Listed here are the work function, density of states near the Fermi level and mean nearest-neighbour distance of 16 films with (110) faces, as obtained from PBEsol calculations run in VASP.

| crystal | crystal structure | film | work function (eV) | DOS within 0.2 eV of the Fermi level (states/eV per atom) | mean nearest-neighbour distance (Å) |
|---|---|---|---|---|---|
| Ac3La2(110) | – | 10 Å, La at the surface | 3.0 | 1.910 | 3.641 |
| Eu2TeS(110) | P4/mmm | 6.1 Å | 3.1 | 2.965 | 2.906 |
| HfTiSi4(110) | F222 | 8.5 Å | 4.2 | 0.593 | 2.531 |
| LiPd2Sn(110) | Heusler | 8.9 Å | 4.3 | 0.397 | 2.633 |
| WMoSi4(110) | P4/mmm | 6.8 Å | 4.3 | 0.664 | 2.543 |
| NbAlNi2(110) | Heusler | 8.4 Å | 4.4 | 0.799 | 2.461 |
| Al3Rh(110) | P4/mmm | 10.1 Å | 4.6 | 0.583 | 2.602 |
| SnAs(110) | rock salt | 16.2 Å | 4.6 | 0.426 | 2.767 |
| AlGaPt2(110) | – | 9 Å, Ga at the surface | 4.8 | 0.441 | 2.575 |
| ZnRu2Si(110) | P4/mmm | 4.1 Å | 4.8 | 1.367 | 2.483 |
| Fe2Ni3Ru(110) | P4/mmm | 7.1 Å | 4.8 | 1.145 | 2.435 |
| NiPdSi2(110) | P4mm | 9.1 Å | 4.8 | 0.257 | 2.348 |
| Si(110) | I4_1/amd | 6.7 Å | 4.9 | 0.446 | 2.433 |
| NiPtSi2(110) | – | 9 Å, Ni at the surface | 4.9 | 0.214 | 2.343 |
| ZnFeNi2(110) | Pmmm | 8.1 Å | 5.0 | 0.729 | 2.412 |
| NiS2(110) | Pa-3 | 5.9 Å | 5.1 | 0.670 | 2.110 |

Of the crystals in the table, Ac3La2(110) has the largest mean nearest-neighbour distance (3.641 Å) and NiS2(110) the smallest (2.110 Å). In most cases, the crystals with a larger mean nearest-neighbour distance are those with a smaller work function. Compare SnAs(110) with HfTiSi4(110). The mean nearest-neighbour distance of SnAs(110) is larger (2.767 Å against 2.531 Å), while its work function is larger (4.6 eV against 4.2 eV), contrary to the tendency.